# Results for films that contain mercury: work function and surface energy

Listed here are work function and surface energy for 18 films that contain mercury. The values were obtained from calculations with PBE in VASP.

| crystal | crystal structure | film | work function (eV) | surface energy (J/m²) |
|---|---|---|---|---|
| GaHg(001) | P2_13 | 11.4 Å | 4.141 | 0.1 |
| SrHg(110) | CsCl type | 8.5 Å | 2.797 | 0.5 |
| LaHg(110) | CsCl type | 5.5 Å | 2.998 | 0.7 |
| Ba4CdHgSn2(10-10) | R-3m | 6.9 Å | 2.710 | 0.5 |
| TiCo2Hg(110) | Heusler | 4.3 Å | 4.341 | 1.4 |
| Ni2HgSi(110) | P4/mmm | 12.1 Å | 4.695 | 0.9 |
| KHg2(110) | Imma | 4.5 Å | 2.781 | 0.2 |
| MgHgS2(110) | P4/mmm | 13.6 Å | 4.861 | 0.2 |
| HgSb4(001) | P2_1/c | 19.1 Å | 4.427 | 0.4 |
| GaHg2PtPb2(11-20) | R-3m | 4.7 Å | 3.812 | 0.3 |
| MgHg2(110) | I4/mmm | 8.3 Å | 4.014 | 0.3 |
| NaHg2(10-10) | P6/mmm | 17.9 Å | 3.817 | 0.4 |
| NaHg(001) | Cmcm | 5.4 Å | 2.786 | 0.2 |
| Au9HgSn2(100) | C2 | 4.4 Å | 4.656 | 0.6 |
| Sr3Hg2(100) | P4/mbm | 13.7 Å | 2.780 | 0.5 |
| InHg3(100) | Pmmn | 11.4 Å | 4.071 | 0.2 |
| FeHgPt2(110) | P4/mmm | 8.1 Å | 4.797 | 1.3 |
| Mn2HgS3(100) | Imm2 | 6.1 Å | 4.732 | 0.4 |

MgHgS2(110) shows the largest work function of the table and Ba4CdHgSn2(10-10) the smallest. The surface energy and the work function do not appear to be related in any clear way here.